For 9 point defects in crystals that contain selenium, the gap between filled and empty levels and maximum atomic spin moment listed here were calculated with HSE03, using VASP 6.6.1. Structural relaxation preceded these calculations and was done with PBEsol.

```
crystal     crystal structure                                                                   defect  gap between filled and empty levels (eV)  max. spin moment of an atom (μB)
BiSbTeSe2                   –                                                           14.3% I, sheet                                       0.0                             0.046
SrMgSe2                  R-3m     Ag-doped, −1.5% biaxial strain in the (0001) plane, cell of 28 atoms                                       0.0                             0.063
Y2Te2Se                     –                                        As-doped, sheet, cell of 35 atoms                                       0.0                             0.149
BaSe                   I4/mmm   Se vacancy, −0.75% biaxial strain in the (001) plane, cell of 31 atoms                                       0.0                             0.042
ZnSnSe2                    Pm                                               Sb-doped, cell of 32 atoms                                       0.1                             0.268
MoSe2                       –                                                           4.17% P, sheet                                       0.2                             0.212
Al2SeS                      –               Al vacancy (next to 1 Al and 3 S), sheet, cell of 35 atoms                                       0.3                             0.081
AlGa5Se3S3                  –  Se-on-Ga antisite (next to 1 Al, 2 S and 1 Se), sheet, cell of 36 atoms                                       0.5                             0.154
Al2TeSe                     –                                                          16.7% As, sheet                                       0.6                             0.275
```

On average, the gap between filled and empty levels is 0.5 eV for the 3 crystals that contain aluminium, against 0.1 eV for the rest. In general, a larger gap between filled and empty levels goes together with a larger maximum atomic spin moment, though not in every case. An exception appears with the Al vacancy in Al2SeS and Sb-doped ZnSnSe2. Although the Al vacancy in Al2SeS has the larger gap between filled and empty levels (0.3 eV against 0.1 eV), its maximum atomic spin moment of 0.081 μB is smaller than the 0.268 μB of Sb-doped ZnSnSe2.